The following table collects the calculated density of states near the Fermi level, maximum atomic spin moment and degree of spin polarisation near the Fermi level of 19 crystals that contain aluminium. The calculations were carried out in SIESTA 5.4.2 at the LDA level. All calculations use structures relaxed beforehand with PBE.

\begin{tabular}{lrrr}
\hline
crystal & DOS within 0.2 eV of the Fermi level (states/eV per atom) & max. spin moment of an atom (μB) & degree of spin polarisation (\%) \\
\hline
Y2AlFeO6 (Fm-3m) & 0.4 & 0.858 & 100.0 \\
TiAl2Ir (I4/mmm) & 0.9 & 1.019 & 70.5 \\
TiAl2Rh (I4/mmm) & 1.0 & 0.954 & 69.8 \\
Al3FeCo4 (Im-3m) & 0.4 & 2.636 & 67.0 \\
Al5Co3Ni2 (P-6m2) & 0.9 & 1.728 & 59.0 \\
TiAl2Co (I4/mmm) & 0.9 & 0.724 & 57.7 \\
AlCoCu2 (R3m) & 0.7 & 0.949 & 44.5 \\
AlCo (R-3m) & 0.9 & 1.249 & 39.3 \\
MnAlNi (P6\_3/mmc) & 0.7 & 2.937 & 38.7 \\
AlCo4Si (P-6m2) & 1.6 & 0.494 & 35.1 \\
Mn2AlB2 (Cmmm) & 0.6 & 0.375 & 25.0 \\
Mn2AlP2 (Cmmm) & 0.8 & 1.678 & 13.2 \\
AlCoNi (Cm) & 1.0 & 0.340 & 12.7 \\
Al5Co3Rh2 (P-6m2) & 0.9 & 1.852 & 12.6 \\
MnAl4CoNi4 (P4mm) & 0.5 & 3.052 & 9.3 \\
Al5Co3Ir2 (P-6m2) & 1.1 & 1.401 & 7.8 \\
Al2CoNi (P4/mmm) & 0.6 & 0.231 & 5.4 \\
Mn2AlAs (P2\_1) & 0.8 & 2.007 & 3.5 \\
Al5CoNi3Ru (Amm2) & 0.6 & 0.178 & 1.3 \\
\hline
\end{tabular}

No systematic dependence of the degree of spin polarisation near the Fermi level on the maximum atomic spin moment can be discerned among the crystals listed. The highest degree of spin polarisation near the Fermi level in the table belongs to Y2AlFeO6, with 100.0 %, and the lowest to Al5CoNi3Ru, with 1.3 %. Averaged over the 3 crystals that contain titanium, the degree of spin polarisation near the Fermi level is 66.0 %, compared with 29.6 % for the others. Descending the group in the series TiAl2Co 57.7 %, TiAl2Rh 69.8 %, TiAl2Ir 70.5 %, the degree of spin polarisation near the Fermi level grows from each member to the next.